This brief covers 6 crystals that contain magnesium. Their effective hole mass, minimum direct gap and effective electron mass were calculated with LDA, run in GPAW with local orbitals. Each structure had first been relaxed with PBEsol.

| crystal | structure | hole mass (mₑ) | minimum direct gap (eV) | electron mass (mₑ) |
|---|---|---|---|---|
| MgAg2SiTe4 | I-4 | 0.21 | 0.69 | 0.1 |
| MgGeS3 | R-3 | 0.64 | 1.03 | 0.5 |
| MgGaInTe4 | I-4 | 0.22 | 1.08 | 0.1 |
| MgBeCd2Se4 | Pmm2 | 0.26 | 1.25 | 0.1 |
| MgCdSeS | R3m | 0.36 | 1.44 | 0.1 |
| MgAg2SiS4 | I-4 | 1.05 | 1.77 | 0.2 |

The minimum direct gap and the effective hole mass broadly move together: crystals with a larger minimum direct gap generally have a larger effective hole mass. For MgBeCd2Se4 and MgGeS3 the order is different: MgBeCd2Se4 has the larger minimum direct gap (1.25 eV versus 1.03 eV), while its effective hole mass (0.26 mₑ) is smaller than that of MgGeS3 (0.64 mₑ).